## Comparing crystals that contain zirconium by formation energy and mean nearest-neighbour distance

None of the numbers below were measured. The formation energy and mean nearest-neighbour distance of these 15 crystals that contain zirconium were calculated with r2SCAN+SOC in the unnamed code.

| crystal | formation energy (eV/atom) | mean nearest-neighbour distance (Å) |
|---|---|---|
| ZrZn4As2P2 (P4/mmm) | -0.3905 | 2.467 |
| Zr3TaC4 (Pm-3m) | -0.9909 | 2.320 |
| Zr3C2N (P-3m1) | -1.4113 | 2.316 |
| ZrV2C (Cmcm) | -0.3909 | 2.279 |
| ZrHf2CN2 (P3m1) | -1.6829 | 2.258 |
| Zr3Ta5N8 (Amm2) | -1.4429 | 2.216 |
| ZrNb5N6 (P-6m2) | -1.3941 | 2.211 |
| ZrHf2VN4 (P3m1) | -1.5856 | 2.206 |
| ZrHfMoN3 (P3m1) | -1.3398 | 2.196 |
| ZrTiN2 (P-6m2) | -1.8011 | 2.192 |
| ZrMoN2 (P-6m2) | -0.9955 | 2.190 |
| ZrZnSeC (P3m1) | -0.0943 | 2.184 |
| ZrMo3N4 (Cmmm) | -0.5933 | 2.154 |
| ZrNbW2N2 (Amm2) | -0.5973 | 2.074 |
| ZrB2 (P6/mmm) | -1.0681 | 2.069 |

ZrZnSeC has the highest formation energy in the table, at -0.0943 eV/atom, and ZrTiN2 the lowest, at -1.8011 eV/atom. In this table, formation energy and mean nearest-neighbour distance show no clear connection. Among the 10 crystals that contain nitrogen, the mean formation energy is -1.2844 eV/atom. The remaining crystals average -0.5869 eV/atom.